Density of states near the Fermi level and work function, computed for films that contain copper

Here are 11 films that contain copper, and for each one we've got the density of states near the Fermi level and work function, computed with PBE+D3(BJ) using VASP. The structures themselves were relaxed beforehand with PBEsol.

| crystal | crystal structure | film | DOS within 0.2 eV of the Fermi level (states/eV per atom) | work function (eV) |
|---|---|---|---|---|
| Cu3Sn(0001) | P6_3/mmc | 8.5 Å | 0.3 | 4.4 |
| Cu7Sb2(110) | – | 11 Å, Sb at the surface | 0.3 | 4.0 |
| Ba2CuO3(010) | Immm | 4.1 Å | 0.8 | 2.9 |
| CuO(101) | P4_2/mmc | 10.1 Å | 0.6 | 5.4 |
| LaCu2(10-11) | P6/mmm | 13.2 Å | 0.8 | 3.2 |
| Cu2AuO6(001) | – | 7 Å, Cu at the surface | 1.8 | 6.8 |
| Al2Cu3(001) | C2/m | 8.5 Å | 0.3 | 4.3 |
| ZnCu(110) | CsCl type | 12.4 Å | 0.3 | 4.7 |
| CuAuSb2(10-10) | P-3m1 | 14.9 Å | 0.3 | 4.4 |
| CuSe2(100) | Pnnm | 12.4 Å | 0.5 | 5.0 |
| ZnAl4Cu(100) | I422 | 9.1 Å | 0.4 | 4.2 |

Cu2AuO6(001) has the largest work function here, 6.8 eV. At the other end is Ba2CuO3(010), with 2.9 eV. If you try to line up density of states near the Fermi level against work function here, no pattern really shows up.